For 13 crystals that contain arsenic, the shear modulus, density of states near the Fermi level and elastic constant C12 were calculated with VASP 6.6.1 at the PBEsol level and are given in the table.

| crystal | structure | shear modulus (GPa) | DOS within 0.2 eV of the Fermi level (states/eV per atom) | C12 (GPa) |
|---|---|---|---|---|
| InBAsP | R3m | 45 | 0.297 | 45.4 |
| TaAs | WC type | 114 | 0.142 | 108.7 |
| TaAs2 | I4/mmm | 92 | 0.438 | 123.0 |
| Zn2AsI | P3m1 | 13 | 0.155 | 38.6 |
| BaRu2As2 | I4/mmm | 45 | 0.342 | 76.7 |
| ScCuAs2 | P4/nmm | 56 | 0.286 | 70.6 |
| Ta2AsP | P-6m2 | 125 | 0.159 | 115.8 |
| InBAsN | R3m | 66 | 0.039 | 66.6 |
| In5Sb3As2 | R3m | 21 | 0.047 | 33.3 |
| AlIn2AsN2 | I-4m2 | 29 | 0.121 | 93.5 |
| CaFe2As2 | I4/mmm | 67 | 0.481 | 72.4 |
| Al3AsN2 | P3m1 | 42 | 0.205 | 61.0 |
| GaBAsP | R3m | 74 | 0.071 | 49.1 |

- With 125 GPa, Ta2AsP has the highest shear modulus in the table, while Zn2AsI has the lowest, 13 GPa.
- For most crystals in the table, a higher shear modulus corresponds to a higher elastic constant C12.
- One exception is GaBAsP. Its shear modulus is higher than that of AlIn2AsN2 (74 GPa against 29 GPa), but its elastic constant C12, 49.1 GPa, is lower than that of AlIn2AsN2, 93.5 GPa.
- The mean shear modulus is 110 GPa for the 3 crystals that contain tantalum and 46 GPa for all other crystals in the table.